### Estimated Vickers hardness, lattice thermal conductivity at 300 K and volume per atom of crystals of four elements

This table presents the estimated Vickers hardness, lattice thermal conductivity at 300 K and volume per atom of 11 crystals of four elements. The values were computed with PET-OMAD-S using UPET.

```
crystal      structure  estimated Vickers hardness (GPa)  lattice thermal conductivity at 300 K (W/(m K))  volume per atom (Å³)
Al2InAsP2        I-4m2                               5.2                                               23                 22.80
Al3In2As2P3        R3m                               5.0                                               17                 23.35
Al6SbAs4P         P3m1                               4.9                                               24                 23.39
Al2Ga4Sb3P3       P3m1                               4.5                                               12                 24.29
Al2InSbP2           Cm                               4.8                                               18                 24.54
Al2InSbP2        I-4m2                               4.7                                               23                 24.72
Ga2In4As3P3       P3m1                               4.5                                               13                 25.00
Al2InSbAs2       I-4m2                               4.4                                               18                 26.63
In6Sb2AsP3        P3m1                               3.4                                                6                 28.75
AlGa3InSb5         R3m                               3.7                                               11                 29.83
AlGa2In2Sb5        R3m                               3.5                                                9                 31.04
```

A larger volume per atom is usually accompanied by a lower estimated Vickers hardness in this table. Not every pair follows the trend. Al2InSbP2 (I-4m2), whose volume per atom is larger than that of Al2Ga4Sb3P3 (24.72 Å³ versus 24.29 Å³), has an estimated Vickers hardness of 4.7 GPa, which is higher than the 4.5 GPa found for Al2Ga4Sb3P3.